What follows is a table of 8 crystals of space group P3m1. The mean nearest-neighbour distance, density and band gap given for each were calculated in VASP 6.6.1 with LDA.

```
crystal    mean nearest-neighbour distance (Å)  density (g/cm³)  band gap (eV)
TaMoSe2S2                                 2.47              7.3           0.00
AuSbSe2                                   2.57              7.1           0.00
CuSbSe2                                   2.45              5.9           0.00
Zn3Te2Se                                  2.51              5.8           0.56
AgSbSe2                                   2.58              5.7           0.34
InBSbP                                    2.18              5.5           0.18
MgZnTe2                                   2.65              4.8           1.34
Mg5HgTe6                                  2.77              4.6           0.81
```

Along the series CuSbSe2 0.00 eV, AgSbSe2 0.34 eV, AuSbSe2 0.00 eV, in which a single element moves down its group, the band gap does not change monotonically. As a broad tendency, the crystals with the higher density are those with the smaller band gap, but the tendency admits exceptions. The tendency does not hold for Zn3Te2Se and InBSbP. Here the crystal with the higher density, Zn3Te2Se (5.8 g/cm³ against 5.5 g/cm³), has the larger band gap: 0.56 eV against 0.18 eV. Calculations with LDA usually give slightly smaller volumes than measurement, and therefore slightly higher densities.